Volume per atom, minimum optical phonon frequency and formation energy for a set of crystals that contain germanium

For 6 crystals that contain germanium, we calculated the volume per atom, minimum optical phonon frequency and formation energy with AM05, using VASP, and collect the results in the following table.

| crystal | structure | volume per atom (Å³) | min. optical phonon at Γ (cm⁻¹) | formation energy (eV/atom) |
|---|---|---|---|---|
| Li2GeC | P6_3/mmc | 12.7 | 32 | 0.79 |
| ThNi2Ge2 | I4/mmm | 16.4 | 49 | -0.77 |
| Al2GeC | P6_3/mmc | 13.1 | 65 | -0.02 |
| SiGe2 | C2/m | 22.0 | 84 | 0.02 |
| TiGe | NiAs type | 17.4 | 155 | -0.45 |
| ZrPdGe | half-Heusler | 18.8 | 188 | -0.81 |

The minimum optical phonon frequency ranges from 32 cm⁻¹ for Li2GeC to 188 cm⁻¹ for ZrPdGe. Looking down the table, one sees that the minimum optical phonon frequency mostly follows the volume per atom: crystals with a larger volume per atom usually have a higher minimum optical phonon frequency. ThNi2Ge2 is an exception to this trend: its volume per atom is larger than that of Al2GeC (16.4 Å³ against 13.1 Å³), yet its minimum optical phonon frequency is lower (49 cm⁻¹ against 65 cm⁻¹).